For 15 point defects in crystals that contain gallium we have calculated the change in volume per atom, substitution energy and distance to the site's neighbours with PBEsol, and the runs were done in VASP. The results are tabulated below.

| crystal | crystal structure | defect | change in volume (%) | substitution energy (eV) | mean distance to neighbours (Å) |
|---|---|---|---|---|---|
| GaAlSb2 | R3m | Zn-doped, cell of 28 atoms | -0.61 | 0.51 | 2.604 |
| Al3GaSb3As | R3m | Pb-doped, cell of 32 atoms | 2.38 | 1.13 | 2.891 |
| Zn2Al3GaO8 | R-3m | Li-doped, cell of 28 atoms | -0.53 | 1.09 | 1.965 |
| Al2GaN3 | P3m1 | Zn-doped, cell of 48 atoms | 0.60 | 4.49 | 2.005 |
| Al3GaBiAs3 | R3m | Zn-doped, cell of 32 atoms | -0.74 | 0.09 | 2.452 |
| Ga3In2As5 | R3m | Cd-doped, cell of 30 atoms | -0.73 | 0.68 | 2.576 |
| AlGaPN | P3m1 | Sn-doped, cell of 36 atoms | 1.93 | 2.20 | 2.152 |
| Al2Ga3As2P3 | Cm | Sn-doped, cell of 30 atoms | 1.60 | 1.90 | 2.555 |
| Ga2HgTe4 | I-4 | Zn-doped, cell of 35 atoms | -0.88 | 0.50 | 2.622 |
| GaPd5As | P4/mmm | Ge-doped, cell of 28 atoms | 0.18 | 0.64 | 2.755 |
| GaAgTe2 | I-42d | Pb-doped, cell of 32 atoms | 3.65 | 1.18 | 3.069 |
| Al2GaAs2P | P3m1 | Ge-doped, cell of 24 atoms | 0.32 | 1.72 | 2.450 |
| GaIn2Sb2As | Pmn2_1 | Sn-doped, cell of 24 atoms | 1.82 | 0.97 | 2.727 |
| GaIn3N4 | P3m1 | Sn-doped, cell of 32 atoms | 2.14 | 1.05 | 2.140 |
| GaFe3 | P6_3/mmc | Al-doped, cell of 24 atoms | 0.11 | -0.12 | 2.557 |

Where the substitution energy is higher, the change in volume per atom is mostly larger as well, though not in every case. It does not hold for Zn-doped Al2GaN3 against Pb-doped Al3GaSb3As: substitution energy 4.49 eV against 1.13 eV, but change in volume per atom 0.60 % against 2.38 %, so the change in volume per atom of Zn-doped Al2GaN3 is smaller. The largest change in volume per atom in the table belongs to Pb-doped GaAgTe2 (3.65 %), and the smallest to Zn-doped Ga2HgTe4 (-0.88 %).

Defect energies are given for neutral defects, with atoms exchanged with the pure elements.